Computed values of surface energy and mean nearest-neighbour distance, films with (0001) faces

The table below lists 19 films with (0001) faces with their surface energy and mean nearest-neighbour distance. All values were calculated with SevenNet-l3i5 in SevenNet 0.13.0.

```
crystal       crystal structure    film  surface energy (J/m²)  mean nearest-neighbour distance (Å)
SiO2(0001)               P3_221   5.5 Å                    2.2                                1.581
Si3N4(0001)              P6_3/m   7.3 Å                    2.7                                1.681
Ga2O3(0001)                R-3c   6.7 Å                    0.8                                1.882
TiNiO3(0001)                R-3   9.0 Å                    1.6                                1.885
TiZnO3(0001)                R-3   4.7 Å                    0.5                                1.914
GaInO3(0001)                R-3   9.5 Å                    1.0                                2.007
Sc2O3(0001)                R-3c   9.4 Å                    1.3                                2.038
MgSnO3(0001)                R-3  18.8 Å                    0.8                                2.040
ScInO3(0001)                R-3  14.3 Å                    1.0                                2.086
In2O3(0001)                R-3c   7.4 Å                    0.9                                2.087
LuOF(0001)                 R-3m  18.6 Å                    1.1                                2.266
Co(0001)                    hcp   9.9 Å                    1.9                                2.464
GaCo3(0001)            P6_3/mmc   8.1 Å                    1.8                                2.498
GaFe3(0001)            P6_3/mmc   8.2 Å                    1.5                                2.538
VSi2(0001)               P6_422   6.4 Å                    2.0                                2.538
Ni3Sn(0001)            P6_3/mmc   4.2 Å                    1.2                                2.544
NiPt2(0001)           CdI2 type  19.4 Å                    1.1                                2.614
TaSi2(0001)              P6_422   6.6 Å                    1.7                                2.614
Ti3Sn(0001)            P6_3/mmc   9.4 Å                    1.1                                2.817
```

Of all crystals here, TiZnO3(0001) comes out with the lowest surface energy, 0.5 J/m². At the other end is Si3N4(0001), with 2.7 J/m². If you sort the crystals by mean nearest-neighbour distance, the surface energy does not rise or fall in any clear pattern. A similar mean nearest-neighbour distance does not guarantee a similar surface energy. TiNiO3(0001) and TiZnO3(0001) have 1.885 Å and 1.914 Å, but 1.6 J/m² and 0.5 J/m².